Bulk modulus, Poisson's ratio and longitudinal speed of sound of crystals that contain yttrium

For 9 crystals that contain yttrium, the bulk modulus, Poisson's ratio and longitudinal speed of sound were calculated with PET-OMat-S using UPET, and the results are given below.

| crystal | bulk modulus (GPa) | Poisson's ratio | longitudinal speed of sound (km/s) |
|---|---|---|---|
| Y4Mg2Ni2CuAg (Amm2) | 62 | 0.34 | 4.166 |
| YMgAuPb (F-43m) | 66 | 0.38 | 3.128 |
| GdYAs2 (R-3m) | 70 | 0.24 | 4.443 |
| YVAl6 (I4mm) | 88 | 0.23 | 6.770 |
| CsYZr2O6 (P4/mmm) | 150 | 0.30 | 6.503 |
| Y3Al4N7 (C2/m) | 151 | 0.24 | 7.583 |
| HoY3N4 (Pm-3m) | 156 | 0.19 | 6.782 |
| Y2Sc3AlN6 (Cm) | 166 | 0.23 | 8.064 |
| YOs2ReSi2 (Cmmm) | 214 | 0.36 | 5.052 |

A higher Poisson's ratio generally went together with a lower longitudinal speed of sound. Y3Al4N7 was an exception when compared with YVAl6. Its Poisson's ratio was higher, 0.24 against 0.23, and yet its longitudinal speed of sound was higher, 7.583 km/s against 6.770 km/s. Y2Sc3AlN6 had the highest longitudinal speed of sound in the table (8.064 km/s), and YMgAuPb had the lowest longitudinal speed of sound (3.128 km/s). Averaged over the 3 crystals that contain nitrogen, the longitudinal speed of sound was 7.476 km/s. For the remaining crystals the mean was 5.010 km/s.